Crystals that contain gallium: band gaps

Here we have 11 crystals that contain gallium, and the table gives their band gaps as we calculate them with HSE06 in VASP. Before these calculations, we relax the crystal structures with a different method, PBE. The mean atomic mass in the table doesn't come from the calculations. We get it straight from the formula.

| crystal | structure | mean atomic mass (u) | band gap (eV) |
|---|---|---|---|
| GaBi | zinc blende | 139.35 | 0.000 |
| Ga2SbAs | P3m1 | 84.03 | 0.000 |
| GaAgSe2 | I-42d | 83.88 | 1.231 |
| AlGaIn4As6 | C222 | 83.79 | 0.585 |
| Ga4Sb2AsP | Cm | 78.54 | 0.000 |
| Al2Ga3Sb2As3 | R3m | 73.14 | 0.306 |
| LuGaO3 | R32 | 58.54 | 4.796 |
| AlGa3In4N8 | Pm | 50.47 | 1.469 |
| AlGa2InO6 | Cm | 37.72 | 3.882 |
| ScAlGa2O6 | Cm | 30.74 | 4.421 |
| NaGaSi2O6 | C2/c | 24.49 | 6.043 |

If we split the table, the 4 crystals that contain oxygen average 4.785 eV in band gap, while the rest average 0.513 eV. The table shows a clear tendency. Crystals whose mean atomic mass is higher mostly have a band gap that is smaller. One exception shows up with GaAgSe2 and Ga4Sb2AsP: GaAgSe2 has the higher mean atomic mass (83.88 u against 78.54 u), and still its band gap is larger, 1.231 eV against 0.000 eV.